# Table of electron affinity and minimum direct gap for films with (11-20) faces

The table below gives the electron affinity and minimum direct gap of 10 films with (11-20) faces, as calculated with r2SCAN+rVV10 in VASP. The crystal structures had previously been relaxed with PBE, and these calculations were made on the relaxed structures.

\begin{tabular}{lrrrr}
\hline
crystal & crystal structure & film & electron affinity (eV) & minimum direct gap (eV) \\
\hline
Zr2Rh2BiSb(11-20) & R3m & 9.0 Å & 3.838 & 0.29 \\
Bi(11-20) & R-3m & 6.9 Å & 4.349 & 0.51 \\
SiGe5(11-20) & P3m1 & 8.1 Å, H-capped & 3.369 & 1.47 \\
SnPbSeS(11-20) & R3m & 4.3 Å & 3.309 & 1.74 \\
MgZrN2(11-20) & R-3m & 9.7 Å & 2.393 & 1.81 \\
Cd2SeS(11-20) & R3m & 8.6 Å & 4.283 & 1.86 \\
AlGa2N3(11-20) & P3m1 & 9.5 Å & 3.852 & 2.15 \\
MgZnO2(11-20) & P3m1 & 9.9 Å & 3.532 & 2.47 \\
Al4InAs2P3(11-20) & R3m & 4.0 Å & 3.659 & 2.49 \\
CsBiF6(11-20) & R-3 & 8.2 Å & 6.617 & 3.51 \\
\hline
\end{tabular}

For the crystals listed, knowledge of the minimum direct gap gives little indication of the electron affinity. Averaged over the 3 crystals that contain bismuth, the electron affinity amounts to 4.935 eV. For the others, the average is 3.485 eV. The electron affinity ranges from 2.393 eV for MgZrN2(11-20) to 6.617 eV for CsBiF6(11-20).